Calculated work function and density of states near the Fermi level for films with (10-10) faces

Listed are 8 films with (10-10) faces with their work function and density of states near the Fermi level, as calculated in GPAW 26.7.0 with PBE.

| crystal | crystal structure | film | work function (eV) | DOS within 0.2 eV of the Fermi level (states/eV per atom) |
|---|---|---|---|---|
| TaW2(10-10) | CdI2 type | 3.9 Å | 4.36 | 1.2 |
| ScHf3(10-10) | – | 11 Å, Sc at the surface | 3.29 | 1.1 |
| TaCu(10-10) | R-3m | 4.8 Å | 4.16 | 0.9 |
| Ni2Ge3(10-10) | P-3m1 | 3.5 Å | 4.64 | 0.8 |
| HfTi2N3(10-10) | P-3m1 | 5.4 Å | 4.09 | 0.5 |
| PtBi2(10-10) | P31m | 17.3 Å | 4.15 | 0.5 |
| NbC(10-10) | NiAs type | 10.8 Å | 3.55 | 0.5 |
| ZnPtSn2(10-10) | P-3m1 | 11.4 Å | 4.27 | 0.5 |

In work function, the table spanned 3.29 eV (ScHf3(10-10)) to 4.64 eV (Ni2Ge3(10-10)). In this set, work function and density of states near the Fermi level appeared unrelated.